Table of band gap, mean nearest-neighbour distance and formation energy for crystals of space group P4/mmm that contain oxygen

For 8 crystals of space group P4/mmm that contain oxygen, I computed the band gap, mean nearest-neighbour distance and formation energy with the unnamed plane-wave code at the PBE level, and the results are collected in the following table. I obtained the mean atomic mass from the formula, not from the calculations.

| crystal | band gap (eV) | mean nearest-neighbour distance (Å) | formation energy (eV/atom) | mean atomic mass (u) |
|---|---|---|---|---|
| Ba6GaBiO2 | 0.000 | 2.95 | -1.35 | 113 |
| TiNbPb2O6 | 0.000 | 2.16 | -2.15 | 65 |
| Sr2TaBiO6 | 0.000 | 2.25 | -2.28 | 66 |
| NaCa2V3O10 | 0.225 | 1.96 | -2.47 | 26 |
| Ba4ZrHfPb2O12 | 0.288 | 2.29 | -2.47 | 71 |
| Ti2SiPbO6 | 1.740 | 2.10 | -2.01 | 43 |
| Sr2HfSnO6 | 2.439 | 2.23 | -2.73 | 57 |
| SrZr2PbO6 | 3.041 | 2.26 | -2.83 | 57 |

Of the crystals in the table, 3 contain strontium. Their mean band gap is 1.827 eV, compared with 0.451 eV for the remaining ones. The table shows a general trend of lower formation energies in crystals with larger band gaps. Ti2SiPbO6 does not fit this tendency: its band gap is larger than that of Sr2TaBiO6 (1.740 eV against 0.000 eV), yet its formation energy is higher (-2.01 eV/atom against -2.28 eV/atom).